**Crystals of space group P2_1/m that contain tellurium and their calculated band gap and lattice parameter a**

Calculations with rev-vdW-DF2 in Quantum ESPRESSO give the band gap and lattice parameter a for the 8 crystals of space group P2_1/m that contain tellurium in the table below. The mean atomic mass column is read off the formula of each crystal and was not calculated.

<table>
<tr><th>crystal</th><th>band gap (eV)</th><th>a (Å)</th><th>mean atomic mass (u)</th></tr>
<tr><td>Ge4Te2SeS</td><td>0.4</td><td>8.3439</td><td>82.09</td></tr>
<tr><td>Pb3TeO6</td><td>1.1</td><td>7.4148</td><td>84.52</td></tr>
<tr><td>TiMoTeSe3</td><td>0.0</td><td>6.2101</td><td>84.72</td></tr>
<tr><td>Mo2Te3Se</td><td>0.6</td><td>6.0242</td><td>108.95</td></tr>
<tr><td>Sn2TeSe</td><td>0.3</td><td>9.0859</td><td>111.00</td></tr>
<tr><td>MoTe2</td><td>0.0</td><td>6.3466</td><td>117.05</td></tr>
<tr><td>GeBiSbTe4</td><td>0.4</td><td>7.5044</td><td>130.54</td></tr>
<tr><td>BiSbTe3</td><td>0.2</td><td>7.5682</td><td>142.71</td></tr>
</table>

In this table, the mean atomic mass and the lattice parameter a show no clear relation to each other.